This table holds outward shift of the neighbours, maximum atomic spin moment and maximum shift of a host atom of 6 point defects in crystals that contain nitrogen, each computed with r2SCAN using the unnamed code.

| crystal | crystal structure | defect | mean outward shift of neighbours (Å) | max. spin moment of an atom (μB) | max. shift of a host atom (Å) |
|---|---|---|---|---|---|
| GaAlN2 | Cm | N vacancy (site 4 of 6), cell of 35 atoms | 0.00 | 0.0 | 0.11 |
| AlGa2N3 | Imm2 | N vacancy (next to 1 Al and 3 Ga), cell of 29 atoms | -0.06 | 0.1 | 0.14 |
| Mg3BN3 | P4/mmm | Mg vacancy (4-fold site), cell of 55 atoms | 0.09 | 0.3 | 0.13 |
| GaInN2 | P-4m2 | Ga vacancy, −0.5% biaxial strain in the (001) plane, cell of 31 atoms | 0.33 | 0.5 | 0.33 |
| Ga3AlN4 | P3m1 | Al vacancy, cell of 31 atoms | 0.24 | 0.6 | 0.26 |
| AlGaInN3 | Cm | Al vacancy (site 1 of 2), cell of 23 atoms | 0.29 | 0.6 | 0.38 |

Where the maximum shift of a host atom is larger, the maximum atomic spin moment is larger in most cases. The comparison between the N vacancy in AlGa2N3 and the Mg vacancy in Mg3BN3 breaks the pattern. The maximum shift of a host atom is 0.14 Å for the N vacancy in AlGa2N3 and 0.13 Å for the Mg vacancy in Mg3BN3, but the maximum atomic spin moment of the N vacancy in AlGa2N3, 0.1 μB, is smaller than the 0.3 μB found for the Mg vacancy in Mg3BN3.